# Comparing crystals that contain phosphorus by effective hole mass and minimum direct gap

Using VASP and r2SCAN, we calculated the effective hole mass and minimum direct gap for 8 crystals that contain phosphorus, and the table shows the results. These calculations start from structures that had already been relaxed with another method, PBE. Mean atomic masses need no calculations of this kind, since the formula fixes them.

\begin{tabular}{lrrr}
\hline
crystal & hole mass (mₑ) & mean atomic mass (u) & minimum direct gap (eV) \\
\hline
AlIn4As2P3 (R3m) & 0.170 & 72.90 & 0.702 \\
AlInSbP (P3m1) & 0.185 & 73.63 & 0.318 \\
AlGaInP3 (P3m1) & 0.262 & 50.74 & 1.397 \\
Al5As4P (Imm2) & 0.282 & 46.56 & 1.800 \\
B4P3N (Pmm2) & 0.286 & 18.77 & 0.906 \\
Al2AsP (Pm) & 0.310 & 39.96 & 1.746 \\
Al2GaP2N (I-4m2) & 0.312 & 33.27 & 0.739 \\
CaLi3MnP3 (R-3) & 1.086 & 26.09 & 0.647 \\
\hline
\end{tabular}

Of all the crystals here, CaLi3MnP3 has the largest effective hole mass (1.086 mₑ) and AlIn4As2P3 the smallest (0.170 mₑ). The effective hole mass generally moves against the mean atomic mass. Crystals with a higher mean atomic mass mostly show a smaller effective hole mass, even if not all of them do. The trend does not hold for Al2GaP2N and B4P3N. With 33.27 u against 18.77 u, Al2GaP2N is the one whose mean atomic mass is higher, but its effective hole mass is larger (0.312 mₑ against 0.286 mₑ).